## Table of effective electron mass and minimum direct gap for crystals that contain oxygen

The effective electron mass and minimum direct gap listed here for 10 crystals that contain oxygen are calculated values (MS2, VASP). All crystal structures had been relaxed with PBE before these calculations. Unlike the other columns, the mean atomic mass is fixed by the formula alone.

| crystal | mean atomic mass (u) | electron mass (mₑ) | minimum direct gap (eV) |
|---|---|---|---|
| SiO2 (Fd-3m) | 20.0 | 0.58 | 5.8 |
| SiGeO4 (P2_1) | 27.5 | 0.57 | 4.4 |
| SiGeO4 (F-43m) | 27.5 | 0.46 | 4.2 |
| Ba2As2O5 (P2_1/c) | 56.1 | 1.06 | 3.3 |
| LaAl2BiO6 (I-42m) | 49.8 | 0.30 | 2.7 |
| La2LuAlO6 (P4/mmm) | 57.6 | 0.59 | 2.4 |
| PbZrO3 (I4/m) | 69.3 | 0.41 | 2.4 |
| Ge2CSO (Cc) | 41.1 | 0.35 | 2.0 |
| Ba2Sb2O5 (P2_1/c) | 66.5 | 0.56 | 1.9 |
| HfGeO4 (Cmmm) | 52.5 | 0.32 | 1.8 |

A higher mean atomic mass generally goes with a smaller minimum direct gap here, though not in every case. Not every pair fits. Although the mean atomic mass of PbZrO3 is higher than that of HfGeO4 (69.3 u, 52.5 u), its minimum direct gap, 2.4 eV, is larger than the 1.8 eV of HfGeO4. If the table is split, the 3 crystals that contain silicon come to a mean minimum direct gap of 4.8 eV, the rest to 2.4 eV. The largest minimum direct gap belongs to SiO2, at 5.8 eV, and the smallest minimum direct gap to HfGeO4, at 1.8 eV.